Crystals of four elements: effective electron mass and minimum direct gap

We calculated the effective electron mass and minimum direct gap of 11 crystals of four elements. The method was PBEsol, and the program was Quantum ESPRESSO. The geometries used here come from an earlier relaxation with LDA. The mean atomic mass in the table comes from the formula alone. No calculation was needed for it.

\begin{tabular}{lrrrr}
\hline
crystal & structure & electron mass (mₑ) & mean atomic mass (u) & minimum direct gap (eV) \\
\hline
KLi2BN2 & I4/mmm & 0.50 & 15.3 & 3.997 \\
Na2CdSe2O6 & R-3m & 0.66 & 37.5 & 3.971 \\
Cs2NaYF6 & Fm-3m & 0.44 & 49.2 & 7.522 \\
Cs2KYF6 & Fm-3m & 0.46 & 50.8 & 7.006 \\
Mg2HfPbO6 & Amm2 & 0.41 & 53.0 & 1.196 \\
Cs2RbYF6 & Fm-3m & 0.46 & 55.4 & 6.547 \\
Cs2YAgF6 & Fm-3m & 0.48 & 57.7 & 3.438 \\
Ba2HfPbO6 & P4/mmm & 0.21 & 75.6 & 1.096 \\
Cs2Zn3TeN2 & P6/mmm & 0.23 & 77.2 & 0.754 \\
RbKIBr & R3m & 0.33 & 82.8 & 3.887 \\
Cs2Nb2I3Br3 & Amm2 & 1.47 & 107.2 & 0.873 \\
\hline
\end{tabular}

Of all crystals listed, Cs2NaYF6 has the largest minimum direct gap (7.522 eV). Cs2Zn3TeN2 has the smallest minimum direct gap (0.754 eV). Crystals with a larger minimum direct gap tend to have a lower mean atomic mass. The trend is not strict.

Cs2NaYF6 and KLi2BN2 run against this trend. Cs2NaYF6 has the larger minimum direct gap (7.522 eV against 3.997 eV). Yet its mean atomic mass is higher, at 49.2 u against 15.3 u. Splitting the table helps here. The 4 crystals that contain yttrium average 6.128 eV in minimum direct gap, and the rest average 2.253 eV. The series Cs2NaYF6 7.522 eV, Cs2KYF6 7.006 eV, Cs2RbYF6 6.547 eV differs only in one element, taken from successive rows of one group. Each step down the group lowers the minimum direct gap.